### A comparison of minimum direct gap and ionisation energy in films with (110) faces

In the following table, 7 films with (110) faces are compared by their minimum direct gap and ionisation energy. These values come from calculations with HISS in the unnamed plane-wave code. For the relaxation of the crystal structures, HSE06 was used, a different method from the one behind these values.

| crystal | crystal structure | film | minimum direct gap (eV) | ionisation energy (eV) |
|---|---|---|---|---|
| Pb7Se2S5(110) | C2/m | 8.2 Å | 1.9 | 5.304 |
| Mg2V2O7(110) | C2/m | 10.1 Å | 5.4 | 9.355 |
| CuBSe2(110) | I-42d | 3.7 Å | 3.4 | 6.760 |
| HfO2(110) | Pca2_1 | 3.6 Å | 6.5 | 8.027 |
| SrGeF6(110) | Fm-3m | 8.9 Å | 7.9 | 10.289 |
| CdSn4Se5(110) | I4/m | 13.2 Å | 1.3 | 4.649 |
| Ti3Pb2O8(110) | C2/m | 16.0 Å | 4.2 | 6.430 |

Crystals with a higher ionisation energy mostly have a larger minimum direct gap as well, although this is a tendency and not a strict rule. Mg2V2O7(110) and HfO2(110) go against this tendency. Mg2V2O7(110) has the higher ionisation energy of the two (9.355 eV against 8.027 eV), but its minimum direct gap (5.4 eV) is smaller than that of HfO2(110) (6.5 eV).